Using the unnamed code and PBEsol, the electron–phonon coupling constant, Drude plasma energy, Debye temperature and Young's modulus were calculated for 15 crystals that contain molybdenum, as listed in the table below.

| crystal | structure | electron–phonon coupling λ | Drude plasma energy (eV) | elastic Debye temperature (K) | Young's modulus (GPa) |
|---|---|---|---|---|---|
| TaWMoN3 | P3m1 | 1.490 | 5.58 | 565.2 | 478.81 |
| MoB2 | I4_1/amd | 1.202 | 7.16 | 779.7 | 448.12 |
| HfMoCN | P3m1 | 0.426 | 3.53 | 588.6 | 445.44 |
| PtRhMo2 | Pmm2 | 0.316 | 5.90 | 470.8 | 426.08 |
| WMoSi2Ge2 | Amm2 | 0.105 | 2.43 | 577.8 | 402.25 |
| WMoSi2Ge2 | P4mm | 0.105 | 2.51 | 574.5 | 398.32 |
| TaW2Mo3 | P4/mmm | 0.243 | 7.29 | 399.9 | 346.59 |
| Mo2SiP | P-6m2 | 0.287 | 4.30 | 578.1 | 329.19 |
| TaWMo2 | P2/m | 0.195 | 7.02 | 385.0 | 321.01 |
| TaRuWMo | F-43m | 0.999 | 5.04 | 379.9 | 320.29 |
| NbMo3 | P2/m | 0.273 | 7.70 | 440.6 | 289.24 |
| TaMo2 | P4/mmm | 0.250 | 7.37 | 382.5 | 284.19 |
| TiNbRuMo | F-43m | 0.508 | 5.76 | 438.5 | 257.42 |
| NiMo3 | Cu3Au type | 0.580 | 7.64 | 404.0 | 234.74 |
| TiTaMo2 | Cmm2 | 0.878 | 6.15 | 343.3 | 196.09 |

For the 3 crystals that contain silicon, the mean electron–phonon coupling constant is 0.166, while the other crystals average 0.613. In this table, the electron–phonon coupling constant and the Drude plasma energy show no clear relation.